Crystals of space group P2_1/m: bulk modulus, transverse speed of sound and mean nearest-neighbour distance

For 13 crystals of space group P2_1/m, bulk modulus, transverse speed of sound and mean nearest-neighbour distance were calculated with MACE-MPA-0 using MACE. The results are given below.

```json
[
  {"crystal": "Nb2Cr2CN", "bulk modulus (GPa)": 300, "transverse speed of sound (km/s)": 4.29, "mean nearest-neighbour distance (Å)": 2.029},
  {"crystal": "ZrHfNbN3", "bulk modulus (GPa)": 266, "transverse speed of sound (km/s)": 3.44, "mean nearest-neighbour distance (Å)": 2.220},
  {"crystal": "CoNiB2", "bulk modulus (GPa)": 254, "transverse speed of sound (km/s)": 3.99, "mean nearest-neighbour distance (Å)": 1.955},
  {"crystal": "Pt2SiGe", "bulk modulus (GPa)": 171, "transverse speed of sound (km/s)": 2.10, "mean nearest-neighbour distance (Å)": 2.456},
  {"crystal": "TiTaSi2", "bulk modulus (GPa)": 171, "transverse speed of sound (km/s)": 3.47, "mean nearest-neighbour distance (Å)": 2.471},
  {"crystal": "Si2SnN4", "bulk modulus (GPa)": 169, "transverse speed of sound (km/s)": 3.75, "mean nearest-neighbour distance (Å)": 1.777},
  {"crystal": "Ti2Ni2SiGe", "bulk modulus (GPa)": 161, "transverse speed of sound (km/s)": 3.54, "mean nearest-neighbour distance (Å)": 2.425},
  {"crystal": "ZrHfCuP", "bulk modulus (GPa)": 158, "transverse speed of sound (km/s)": 3.00, "mean nearest-neighbour distance (Å)": 2.517},
  {"crystal": "Ni2SiGe", "bulk modulus (GPa)": 150, "transverse speed of sound (km/s)": 3.06, "mean nearest-neighbour distance (Å)": 2.313},
  {"crystal": "CoNiCuSn", "bulk modulus (GPa)": 146, "transverse speed of sound (km/s)": 2.31, "mean nearest-neighbour distance (Å)": 2.566},
  {"crystal": "AgMo", "bulk modulus (GPa)": 136, "transverse speed of sound (km/s)": 2.18, "mean nearest-neighbour distance (Å)": 2.671},
  {"crystal": "Re2SbS2", "bulk modulus (GPa)": 82, "transverse speed of sound (km/s)": 2.12, "mean nearest-neighbour distance (Å)": 2.430},
  {"crystal": "Na5InGe2", "bulk modulus (GPa)": 19, "transverse speed of sound (km/s)": 1.89, "mean nearest-neighbour distance (Å)": 2.900}
]
```

In general, where the transverse speed of sound is higher, the mean nearest-neighbour distance is smaller. ZrHfCuP and Re2SbS2 deviate from this tendency. ZrHfCuP has the higher transverse speed of sound of the two (3.00 km/s against 2.12 km/s), yet its mean nearest-neighbour distance is larger than that of Re2SbS2 (2.517 Å against 2.430 Å). Another exception occurs for CoNiCuSn relative to Pt2SiGe. Transverse speed of sound: 2.31 km/s for CoNiCuSn, 2.10 km/s for Pt2SiGe, so the transverse speed of sound of CoNiCuSn is higher. Mean nearest-neighbour distance: 2.566 Å for CoNiCuSn, 2.456 Å for Pt2SiGe, so the mean nearest-neighbour distance of CoNiCuSn is larger. Mean nearest-neighbour distance ranges from 1.777 Å for Si2SnN4 to 2.900 Å for Na5InGe2.

Whether each of these crystals can actually be made is not determined by such calculations. Some are known only on paper.